# A survey of mean nearest-neighbour distance and density in crystals that contain lanthanum

For 9 crystals that contain lanthanum, we collect here the mean nearest-neighbour distance and density as calculated with PET-OMat-S+D3(BJ) using UPET. The mean atomic mass in the table requires no calculation, since it follows from the formula.

| crystal | structure | mean nearest-neighbour distance (Å) | mean atomic mass (u) | density (g/cm³) |
|---|---|---|---|---|
| Na2La2SbCl5 | I4/mmm | 2.873 | 62 | 3.10 |
| LaInSe3 | Pnma | 2.764 | 98 | 6.25 |
| LaIO | P4/nmm | 2.746 | 94 | 6.08 |
| Na2La2NCl5 | I4/mmm | 2.740 | 52 | 3.16 |
| La2SeO2 | P-3m1 | 2.549 | 78 | 6.34 |
| La2O3 | P6/mmm | 2.453 | 65 | 4.76 |
| LaNbO4 | P-4m2 | 2.176 | 49 | 6.48 |
| KLaMgMoO6 | F-43m | 2.099 | 39 | 5.33 |
| LaScB2S6 | R-3 | 1.995 | 40 | 3.07 |

Of all entries, Na2La2SbCl5 shows the largest mean nearest-neighbour distance, 2.873 Å, and LaScB2S6 the smallest, 1.995 Å. There is a general trend for the mean atomic mass to be higher where the mean nearest-neighbour distance is larger.

Na2La2SbCl5 does not fit this tendency: its mean nearest-neighbour distance is larger than that of LaIO (2.873 Å against 2.746 Å), yet its mean atomic mass is lower (62 u against 94 u). A close match in mean nearest-neighbour distance does not guarantee a similar mean atomic mass. For LaInSe3 and Na2La2NCl5, the mean nearest-neighbour distance is 2.764 Å and 2.740 Å, while the mean atomic mass is 98 u and 52 u.